Exercise: transverse speed of sound, shear modulus and volume per atom for crystals of space group C2/c that contain oxygen

This exercise uses 11 crystals of space group C2/c that contain oxygen. Their transverse speed of sound, shear modulus and volume per atom come from calculations with MACE-MPA-0 in MACE.

\begin{tabular}{lrrr}
\hline
crystal & transverse speed of sound (km/s) & shear modulus (GPa) & volume per atom (Å³) \\
\hline
Sc2GeO5 & 3.98 & 61.18 & 13.03 \\
NbAg3O4 & 1.26 & 9.52 & 16.72 \\
LuYSi2O7 & 3.57 & 63.69 & 13.08 \\
Li2PbO2 & 1.50 & 12.63 & 15.07 \\
Zn3Sb2O8 & 2.04 & 19.58 & 15.44 \\
NaFeSn2O6 & 2.37 & 26.74 & 14.37 \\
Ga2GeO5 & 3.32 & 58.27 & 11.44 \\
Cu2GeO2 & 2.00 & 23.03 & 13.34 \\
TaNbH2O6 & 2.03 & 19.33 & 13.21 \\
LiZn2O3 & 3.13 & 52.28 & 9.60 \\
FeH2SeO5 & 2.34 & 18.79 & 11.71 \\
\hline
\end{tabular}

LuYSi2O7 has the highest shear modulus in the table, 63.69 GPa. The lowest shear modulus belongs to NbAg3O4, with 9.52 GPa. There is a trend. A higher transverse speed of sound tends to go with a higher shear modulus. The trend has exceptions. One is FeH2SeO5. Its transverse speed of sound is 2.34 km/s, above the 2.00 km/s of Cu2GeO2. But its shear modulus, 18.79 GPa, is lower than the 23.03 GPa of Cu2GeO2.